Maximum zone-centre phonon frequency without LO shift, elastic constant C11 and elastic constant C33 of crystals that contain sulfur

We calculated the maximum zone-centre phonon frequency without LO shift, elastic constant C11 and elastic constant C33 of 14 crystals that contain sulfur. The method was LDA. The program was SIESTA 5.4.2. The results are collected in the table below.

```
crystal	max. phonon at Γ, no LO shift (cm⁻¹)	C11 (GPa)	C33 (GPa)
In2SeS (P-6m2)	284.79	75.3	49.01
HfSnSe3S (P3m1)	328.54	130.4	55.00
HfS (WC type)	333.94	268.6	340.38
ZrS (WC type)	336.61	242.7	315.83
PtSn2S6 (P-3m1)	353.95	165.5	35.23
CdCu3S4 (P3m1)	355.36	110.4	158.01
NbInS4 (R-3m)	379.31	165.4	118.63
ReSeS (P-3m1)	383.71	153.4	73.81
ReTeS (P6_3mc)	387.01	165.6	81.90
Nb3ReS8 (R3m)	406.99	216.5	75.14
AlGaS3 (R32)	412.83	176.0	176.43
TaWS4 (P-6m2)	424.09	239.2	79.79
HfMoS4 (P-6m2)	431.52	186.3	63.44
LiInS2 (P3m1)	451.52	74.2	60.12
```

Does the maximum zone-centre phonon frequency without LO shift depend on the elastic constant C11 here? The table gives no clear sign of it. Now split the table into two groups. 3 crystals contain selenium. Their mean maximum zone-centre phonon frequency without LO shift is 332.35 cm⁻¹. The remaining crystals have a mean maximum zone-centre phonon frequency without LO shift of 388.47 cm⁻¹. The maximum zone-centre phonon frequency without LO shift is highest for LiInS2. Its value is 451.52 cm⁻¹. The maximum zone-centre phonon frequency without LO shift is lowest for In2SeS. Its value is 284.79 cm⁻¹.